I calculated the band gap, volume per atom and longitudinal speed of sound of 15 crystals that contain silver with AM05, running SIESTA 5.4.2, and set out the values in the table below.

```
crystal       structure  band gap (eV)  volume per atom (Å³)  longitudinal speed of sound (km/s)
TaAg2SbO6           R-3          1.345                12.087                                 5.7
Cu3Ag        Cu3Au type          0.000                12.692                                 4.8
Cu3AgO2            R-3m          0.673                13.751                                 4.0
LiAg7             Fm-3m          0.000                16.554                                 4.0
Ag3Au        Cu3Au type          0.000                16.944                                 3.6
AgAu3O2            R-3m          0.752                17.328                                 2.9
MgAg          CsCl type          0.000                17.899                                 4.4
ScAg          CsCl type          0.000                19.362                                 4.6
Cu3AgBr4          P-43m          0.841                24.367                                 3.0
CuAgBr2           P-4m2          0.774                26.127                                 2.9
InCd2AgSe4        I-42m          0.254                28.125                                 3.6
CuAg3Br4          P-43m          0.905                28.125                                 2.8
AgBr        zinc blende          1.353                30.264                                 2.7
Mg2GaAgTe4        I-42m          1.224                32.187                                 3.4
NaGa2AgTe4          I-4          0.745                32.706                                 3.1
```

Looking down the table, I see that the crystals with a larger volume per atom mostly show a lower longitudinal speed of sound. Consider InCd2AgSe4 and AgAu3O2. The volume per atom is 28.125 Å³ for InCd2AgSe4 and 17.328 Å³ for AgAu3O2, so InCd2AgSe4 has the larger volume per atom. Its longitudinal speed of sound, however, is higher: 3.6 km/s, as against 2.9 km/s.

The highest longitudinal speed of sound in the table belongs to TaAg2SbO6 and the lowest to AgBr. The mean longitudinal speed of sound is 2.9 km/s for the 4 crystals that contain bromine and 4.0 km/s for all the others.